Crystals of space group I4/mmm: net spin moment per atom and mean nearest-neighbour distance

Here are net spin moment per atom and mean nearest-neighbour distance for 14 crystals of space group I4/mmm. None of these are measured. They were calculated with PBEsol in the unnamed plane-wave code.

```
crystal        net moment per atom (μB)  mean nearest-neighbour distance (Å)
La2Mn2Se2O3                        0.00                                 2.33
VPd3                               0.08                                 2.70
Zr2VN3                             0.19                                 2.15
In2NiF4                            0.29                                 2.23
KFe2As2                            0.29                                 2.51
HoRu2Ge2                           0.74                                 2.58
Ba2Mn3As2O2                        0.77                                 2.31
Ba2Fe2Se2Cl2O                      0.89                                 2.64
Mn2CoNi12Pt                        0.98                                 2.46
DyNi2Si2                           0.98                                 2.43
DyFe2Si2                           1.06                                 2.40
Al3Fe4                             1.07                                 2.46
MnRh2Si                            1.08                                 2.56
Fe4Pt                              2.19                                 2.47
```

There is no clear link between net spin moment per atom and mean nearest-neighbour distance in these data.